**Results for crystals of space group P4/mmm that contain fluorine: lattice parameter a and density**

For 9 crystals of space group P4/mmm that contain fluorine, the lattice parameter a and density were calculated with LDA in Quantum ESPRESSO. The results are given below. The mean atomic mass is computed from the formula and is not an output of the calculations.

<table>
<tr><th>crystal</th><th>mean atomic mass (u)</th><th>a (Å)</th><th>density (g/cm³)</th></tr>
<tr><td>AlTlF4</td><td>51</td><td>3.5959</td><td>6.4</td></tr>
<tr><td>CaMgF4</td><td>23</td><td>3.5916</td><td>3.5</td></tr>
<tr><td>CdFeF4</td><td>41</td><td>3.6079</td><td>6.0</td></tr>
<tr><td>WO2F</td><td>59</td><td>3.7703</td><td>6.9</td></tr>
<tr><td>CdCoF4</td><td>41</td><td>3.5706</td><td>6.2</td></tr>
<tr><td>CdCuF4</td><td>42</td><td>3.5929</td><td>6.3</td></tr>
<tr><td>CsBr2F</td><td>78</td><td>4.0936</td><td>4.3</td></tr>
<tr><td>TaSF2</td><td>63</td><td>4.0053</td><td>5.6</td></tr>
<tr><td>NaBr2F</td><td>50</td><td>3.4864</td><td>3.8</td></tr>
</table>

At 4.0936 Å, the lattice parameter a of CsBr2F is the largest in the set. The lattice parameter a of NaBr2F, 3.4864 Å, is the smallest. There is a positive tendency: where the lattice parameter a is larger, the mean atomic mass is usually higher.

The tendency does not hold for CdFeF4 and NaBr2F. Although CdFeF4 has a larger lattice parameter a (3.6079 Å against 3.4864 Å), its mean atomic mass is lower (41 u against 50 u). AlTlF4 and CaMgF4 have nearly the same lattice parameter a (3.5959 Å and 3.5916 Å) but clearly different mean atomic mass (51 u and 23 u).